Computed band gap, minimum optical phonon frequency and isotopically pure lattice thermal conductivity at 300 K for crystals that contain sodium

Listed below are 11 crystals that contain sodium together with their band gap, minimum optical phonon frequency and isotopically pure lattice thermal conductivity at 300 K. These values were obtained from calculations with PBEsol performed in VASP.

```
crystal             band gap (eV)  min. optical phonon at Γ (cm⁻¹)  lattice thermal conductivity at 300 K, single isotopes (W/(m K))
Na3TeF (Pm-3m)               2.18                              109                                                              1.57
NaSrAs (P-62m)               0.87                               88                                                              2.38
NaBeAs (P6_3/mmc)            1.24                               67                                                             10.40
NaBO2 (I-42d)                6.12                              164                                                             10.04
NaLi2LaBi2 (P-3m1)           0.21                               67                                                              3.24
NaSbN2 (R-3m)                1.62                              137                                                             19.53
NaAlO2 (R-3m)                4.90                              200                                                             21.53
NaBiTe2 (R-3m)               1.02                               72                                                              1.28
NaLi2P (Heusler)             1.35                              192                                                              2.67
KNa2As (Heusler)             0.53                               98                                                              0.83
NaMgP (P4/nmm)               1.62                               88                                                              2.50
```

A tendency was apparent for the minimum optical phonon frequency to be higher in crystals whose band gap was larger. A comparison of Na3TeF and NaLi2P gave a contrary result: Na3TeF had a larger band gap (2.18 eV, against 1.35 eV for NaLi2P), but its minimum optical phonon frequency was lower (109 cm⁻¹, against 192 cm⁻¹). Averaged over the 3 crystals that contain arsenic, the minimum optical phonon frequency was 84 cm⁻¹, compared with 129 cm⁻¹ for the remaining crystals.